The following table gathers 6 crystals of space group C2/c that contain phosphorus. For each of them, the band gap, formation energy and volume per atom were obtained by calculation with PBE in VASP 6.6.1.

```
crystal  band gap (eV)  formation energy (eV/atom)  volume per atom (Å³)
Li5GeP3           0.00                      -0.540                  16.7
Li5HfP3           1.05                      -0.817                  17.6
Rb3GaP2           1.10                      -0.374                  42.1
Cs3GaP2           1.13                      -0.398                  47.1
K3GaP2            1.28                      -0.389                  37.8
Zn3P2O8           3.42                      -1.953                  13.8
```

As a broad tendency, the crystals with the higher formation energy are also those with the larger volume per atom, but the tendency admits exceptions. One departure from the rule is found in Li5GeP3, whose formation energy of -0.540 eV/atom is higher than the -0.817 eV/atom of Li5HfP3, while its volume per atom of 16.7 Å³ is smaller than the 17.6 Å³ of Li5HfP3.

The volume per atom spans a range from 13.8 Å³ for Zn3P2O8 up to 47.1 Å³ for Cs3GaP2. The 3 crystals that contain gallium have a mean volume per atom of 42.3 Å³, the others one of 16.0 Å³. Along the series K3GaP2 37.8 Å³, Rb3GaP2 42.1 Å³, Cs3GaP2 47.1 Å³, in which a single element moves down its group, the volume per atom goes up with every step.